## Crystals of four elements and their mean nearest-neighbour distance, product of resistivity and mean free path and c-axis Drude plasma energy

Calculated values of mean nearest-neighbour distance, product of resistivity and mean free path and c-axis Drude plasma energy are reported here for 12 crystals of four elements. They were obtained with Quantum ESPRESSO 7.5 at the PBEsol level. The mean atomic mass listed in the table is not a calculated quantity but follows directly from the chemical formula.

| crystal | mean nearest-neighbour distance (Å) | resistivity × mean free path (×10⁻¹⁶ Ω m²) | mean atomic mass (u) | c-axis Drude plasma energy (eV) |
|---|---|---|---|---|
| HfTaCN (P4/mmm) | 2.23 | 7.3 | 96 | 8.1 |
| HfNbCN (P4/mmm) | 2.23 | 7.4 | 74 | 7.4 |
| Zr2NbCN2 (P3m1) | 2.24 | 9.3 | 53 | 6.3 |
| TiNbCN (R3m) | 2.15 | 8.4 | 42 | 5.2 |
| HfTaCN (P3m1) | 2.25 | 19.4 | 96 | 5.0 |
| AlCuIrRu (P3m1) | 2.57 | 10.2 | 96 | 4.9 |
| ZrHfTiN3 (I4mm) | 2.17 | 8.0 | 60 | 4.3 |
| HfTiSiC (R3m) | 2.30 | 13.0 | 67 | 4.1 |
| Hf2VCN2 (P3m1) | 2.17 | 11.6 | 75 | 3.7 |
| TiNbCN (P3m1) | 2.19 | 10.1 | 42 | 3.1 |
| HfTaVC2 (R3m) | 2.15 | 20.8 | 87 | 2.5 |
| Nb2MoCN2 (P3m1) | 2.19 | 28.1 | 54 | 1.6 |

Across the table, the product of resistivity and mean free path is largest for Nb2MoCN2 (28.1 ×10⁻¹⁶ Ω m²) and smallest for HfTaCN (P4/mmm) (7.3 ×10⁻¹⁶ Ω m²). There is a general tendency for the product of resistivity and mean free path to decrease as the c-axis Drude plasma energy increases. HfTaCN (P3m1) and TiNbCN (P3m1) depart from this trend: HfTaCN (P3m1) has the higher c-axis Drude plasma energy (5.0 eV against 3.1 eV), yet its product of resistivity and mean free path is larger (19.4 ×10⁻¹⁶ Ω m² against 10.1 ×10⁻¹⁶ Ω m²). A comparison of Zr2NbCN2 with ZrHfTiN3 gives a further counter-example. Despite its higher c-axis Drude plasma energy (6.3 eV, against 4.3 eV for ZrHfTiN3), Zr2NbCN2 shows a product of resistivity and mean free path of 9.3 ×10⁻¹⁶ Ω m², which is larger than the value of 8.0 ×10⁻¹⁶ Ω m² obtained for ZrHfTiN3.